## Results for sheets that contain tin: ionisation energy and minimum direct gap

We computed ionisation energy and minimum direct gap with PBEsol+D3 in GPAW for 7 sheets that contain tin, and the table gives the results. Before these calculations, the crystal structures were relaxed with a different method, PBE+D3(BJ).

```
crystal           form  ionisation energy (eV)  minimum direct gap (eV)
SnSeS         3 layers                    5.98                    0.957
Mg2SnBr6  single layer                    6.34                    3.185
SnO           4 layers                    4.13                    1.605
SnS2          3 layers                    6.55                    1.702
GeSn2Se6      2 layers                    5.66                    0.521
SnPbI4        3 layers                    5.90                    1.956
BaSnF4        2 layers                    5.61                    3.352
```

For these crystals, the minimum direct gap does not follow the ionisation energy in any consistent way.